## Comparing band gaps across crystals that contain oxygen

Here we have calculated the band gaps for 10 crystals that contain oxygen, using HSE06 as the method and VASP as the program, and collected the results in a table. The structures used here were not relaxed with the same method but had been relaxed beforehand with r2SCAN+rVV10. One column needs no calculation at all: the mean atomic mass comes straight from the formula of each crystal.

```json
[
  {"crystal": "CO2 (rutile)", "band gap (eV)": 8.4, "mean atomic mass (u)": 14.7},
  {"crystal": "CO2 (P4_2/mnm)", "band gap (eV)": 8.4, "mean atomic mass (u)": 14.7},
  {"crystal": "SnO (wurtzite)", "band gap (eV)": 1.5, "mean atomic mass (u)": 67.4},
  {"crystal": "Cr2SI2O (Pmm2)", "band gap (eV)": 1.5, "mean atomic mass (u)": 67.6},
  {"crystal": "Lu2Ge2O5 (P-3m1)", "band gap (eV)": 1.3, "mean atomic mass (u)": 63.9},
  {"crystal": "PbO (zinc blende)", "band gap (eV)": 1.0, "mean atomic mass (u)": 111.6},
  {"crystal": "ZnCdSnO3 (P4mm)", "band gap (eV)": 0.6, "mean atomic mass (u)": 57.4},
  {"crystal": "NiO2 (I4_1/amd)", "band gap (eV)": 0.0, "mean atomic mass (u)": 30.2},
  {"crystal": "CuO (P4/nmm)", "band gap (eV)": 0.0, "mean atomic mass (u)": 39.8},
  {"crystal": "CO2 (fluorite)", "band gap (eV)": 0.0, "mean atomic mass (u)": 14.7}
]
```

If we separate the crystals that contain carbon from the others, we find a mean band gap of 5.6 eV for these 3 and 0.8 eV for the remaining ones. For these crystals, the mean atomic mass varies without any clear link to the band gap.